**Results for crystals of space group P4/mmm that contain oxygen: Fermi velocity, density of states near the Fermi level and lattice parameter a**

Calculated Fermi velocity, density of states near the Fermi level and lattice parameter a (method AM05, code SIESTA 5.4.2) are tabulated for 6 crystals of space group P4/mmm that contain oxygen.

```
crystal  mean Fermi velocity (×10⁵ m/s)  DOS within 0.2 eV of the Fermi level (states/eV per atom)  a (Å)
CuPbO2                              4.3                                                        0.4   3.94
CaCuO2                              6.5                                                        0.2   3.84
CdCuO2                              5.8                                                        0.2   3.84
CuScO2                              5.3                                                        0.3   3.83
Pt2SeO                              7.3                                                        0.6   3.53
LiInO                               7.3                                                        0.2   3.00
```

A higher Fermi velocity mostly goes with a smaller lattice parameter a. CaCuO2 and CuScO2 do not follow this: CaCuO2 has the higher Fermi velocity (6.5 ×10⁵ m/s against 5.3 ×10⁵ m/s), but its lattice parameter a is larger (3.84 Å against 3.83 Å).